### Table of sheets that contain tin with mean nearest-neighbour distance, energy above the bulk, electron affinity and ionisation energy

The table below lists the mean nearest-neighbour distance, energy above the bulk, electron affinity and ionisation energy of 13 sheets that contain tin, all calculated with rVV10 in the unnamed code.

```
crystal             form  mean nearest-neighbour distance (Å)  energy above the bulk (J/m²)  electron affinity (eV)  ionisation energy (eV)
SnPbO2          2 layers                                 2.27                          0.51                   3.117                     4.5
SnSe            3 layers                                 2.79                          0.53                   3.822                     4.6
SnO             4 layers                                 2.16                          0.40                   3.378                     5.1
SnSb2Te4    single layer                                 3.11                          0.43                   4.474                     5.1
FeSn2C6N6       2 layers                                 1.37                          0.57                   1.797                     5.1
GeSnSb4Se8      2 layers                                 2.86                          0.40                   5.085                     5.3
PtSnSe4         4 layers                                 2.61                          0.48                   5.073                     5.3
NbSnSeS3    single layer                                 2.50                          0.37                   5.635                     5.8
GeSnBi4S8   single layer                                 2.78                          0.36                   5.415                     6.1
Nb2Sn3S10       2 layers                                 2.50                          0.40                   5.769                     6.2
GeSnF4      single layer                                 2.01                          0.46                   2.564                     6.5
ZrSnS4      single layer                                 2.59                          0.35                   6.472                     6.7
SnS2            2 layers                                 2.62                          0.36                   5.527                     6.9
```

On the whole, energy above the bulk and ionisation energy move in opposite directions here. Where the energy above the bulk is higher, the ionisation energy is usually lower. For GeSnF4 and SnO, the energy above the bulk is 0.46 J/m² and 0.40 J/m², and the ionisation energy is 6.5 eV and 5.1 eV. Here the crystal with the higher energy above the bulk has the higher ionisation energy, against the tendency.

The ionisation energy ranges from 4.5 eV for SnPbO2 up to 6.9 eV for SnS2. The 5 crystals that contain sulfur have a mean ionisation energy of 6.3 eV, and the rest have a mean of 5.2 eV.